## Computed formation energy and density of states near the Fermi level for a set of crystals of three elements

We begin with a table of 12 crystals of three elements and their formation energy and density of states near the Fermi level. The values come from calculations with PBE, carried out in Quantum ESPRESSO.

```
crystal            formation energy (eV/atom)  DOS within 0.2 eV of the Fermi level (states/eV per atom)
GaSb2P3 (P-6m2)                         0.212                                                        0.4
Mn2CrCo (Pmm2)                          0.064                                                        1.2
AlCuAg2 (Pmm2)                         -0.048                                                        0.3
TiAl2Co2 (I4/mmm)                      -0.326                                                        0.9
HfPdBi (I4mm)                          -0.338                                                        0.5
Ti3Al2Ga (P2/m)                        -0.432                                                        0.9
IrRuO3 (R3c)                           -0.480                                                        0.4
AlCu2Pt2 (I4/mmm)                      -0.524                                                        0.2
Hf4PtSi3 (Pm)                          -0.842                                                        0.6
SrNb3S6 (R3m)                          -0.966                                                        0.8
Zr3CN (R3c)                            -1.064                                                        0.8
ZrTiN (Pmn2_1)                         -1.248                                                        0.5
```

In this table the formation energy and the density of states near the Fermi level show no clear relation to each other. The density of states near the Fermi level ranges from 0.2 states/eV per atom for AlCu2Pt2 to 1.2 states/eV per atom for Mn2CrCo.